The table holds calculated volume per atom, static permittivity and refractive index for 11 crystals of space group P-43m that contain sulfur. All runs used r2SCAN in the unnamed code.

| crystal | volume per atom (Å³) | static relative permittivity | long-wavelength refractive index |
|---|---|---|---|
| Cd4SeS3 | 26.213 | 9.4 | 2.4 |
| ZnCd3S4 | 23.799 | 9.1 | 2.3 |
| Mg3ZnS4 | 21.888 | 6.8 | 2.0 |
| Zn3CdS4 | 20.922 | 8.8 | 2.3 |
| TaCu3S4 | 20.718 | 6.1 | 2.4 |
| MgZn3S4 | 20.322 | 8.0 | 2.2 |
| Zn3BeS4 | 18.183 | 8.3 | 2.3 |
| Be4Se3S | 16.472 | 7.4 | 2.3 |
| Be4SeS3 | 15.088 | 7.2 | 2.3 |
| Be4S3O | 12.243 | 8.5 | 2.2 |
| Be4SO3 | 8.586 | 9.3 | 1.9 |

The static permittivity is highest for Cd4SeS3 and lowest for TaCu3S4, at 9.4 and 6.1 respectively. The static permittivity does not follow the volume per atom in any clear way here.